### Notes on band gap, Debye temperature and Young's modulus in crystals that contain nitrogen

Calculated band gap, Debye temperature and Young's modulus for 6 crystals that contain nitrogen (PBEsol, VASP 6.6.1).

| crystal | structure | band gap (eV) | elastic Debye temperature (K) | Young's modulus (GPa) |
|---|---|---|---|---|
| WN2 | P-6m2 | 1.110 | 686.43 | 594 |
| Sr3PN | Pm-3m | 0.378 | 362.79 | 101 |
| Ta2NbN3 | P-6 | 0.000 | 579.52 | 472 |
| YSc2InN4 | Pmm2 | 0.656 | 656.27 | 306 |
| Zr2Hf3N5 | I4/mmm | 0.000 | 557.65 | 414 |
| WN2 | P6_3/mmc | 1.264 | 685.27 | 593 |

The Debye temperature broadly follows the band gap: a larger band gap usually comes with a higher Debye temperature. Sr3PN goes against this: its band gap is larger than that of Ta2NbN3 (0.378 eV against 0.000 eV), yet its Debye temperature of 362.79 K is lower than the 579.52 K of Ta2NbN3.